# Calculated density and volume per atom of crystals of two elements

This table gives calculated density and volume per atom for 9 crystals of two elements. The method is PBE, and the calculations were done in VASP 6.6.1. The mean atomic mass comes from the formula alone, not from the calculations. Calculated volumes from PBE are usually somewhat larger than measured, so the densities are somewhat too low.

```
crystal             density (g/cm³)  mean atomic mass (u)  volume per atom (Å³)
GaB2 (I4/mmm)                   4.4                 30.45                 11.58
Al7Co8 (Immm)                   6.1                 44.02                 11.98
Ga2N (C222)                     6.1                 51.15                 13.98
PtF2 (Pnnm)                     8.8                 77.69                 14.66
ZrAs3 (Cu3Au type)              6.8                 79.00                 19.31
BBi (R-3m)                      9.9                109.89                 18.49
SiTe7 (Fm-3m)                   7.0                115.16                 27.39
NbW (WC type)                  13.1                138.37                 17.50
Ta2W (I4/mmm)                  17.3                181.91                 17.48
```

As a rule here, the mean atomic mass is higher in crystals whose volume per atom is larger. Compare ZrAs3 with Ta2W. With 19.31 Å³ against 17.48 Å³, ZrAs3 has the larger volume per atom. Its mean atomic mass, however, is lower, at 79.00 u against 181.91 u. SiTe7 has the largest volume per atom in the table, 27.39 Å³. The smallest volume per atom belongs to GaB2, at 11.58 Å³.